**Table of elastic constant C13, density, Poisson's ratio and longitudinal speed of sound for crystals that contain yttrium**

We calculated the elastic constant C13, density, Poisson's ratio and longitudinal speed of sound of 8 crystals that contain yttrium with PBE. The calculations were run in VASP. The results are in the table.

| crystal | C13 (GPa) | density (g/cm³) | Poisson's ratio | longitudinal speed of sound (km/s) |
|---|---|---|---|---|
| La2LuYO6 (P3m1) | 78.40 | 7.1 | 0.402 | 4.69 |
| YSc2N3 (P-3m1) | 84.73 | 4.9 | 0.199 | 8.65 |
| YSc2AlN4 (P4/mmm) | 106.91 | 4.6 | 0.200 | 8.83 |
| Y2O3 (R-3c) | 86.91 | 5.1 | 0.301 | 6.61 |
| YAlO3 (R32) | 111.87 | 4.7 | 0.312 | 7.59 |
| YGaN2 (P3m1) | 94.84 | 5.1 | 0.357 | 5.74 |
| Y2ZnPt (P4/mmm) | 54.30 | 8.2 | 0.299 | 3.93 |
| YPbPTe (P4/mmm) | 13.81 | 6.5 | 0.256 | 4.00 |

The density and the longitudinal speed of sound tend to move in opposite directions. A crystal with a higher density usually has a lower longitudinal speed of sound. The trend does not hold for La2LuYO6 and YPbPTe. La2LuYO6 has a density of 7.1 g/cm³ and YPbPTe one of 6.5 g/cm³. Still, the longitudinal speed of sound of La2LuYO6 is higher: 4.69 km/s against 4.00 km/s. The mean density is 4.9 g/cm³ for the 3 crystals that contain nitrogen. It is 6.3 g/cm³ for the other crystals. Of all the crystals, Y2ZnPt has the highest density (8.2 g/cm³). YSc2AlN4 has the lowest density (4.6 g/cm³).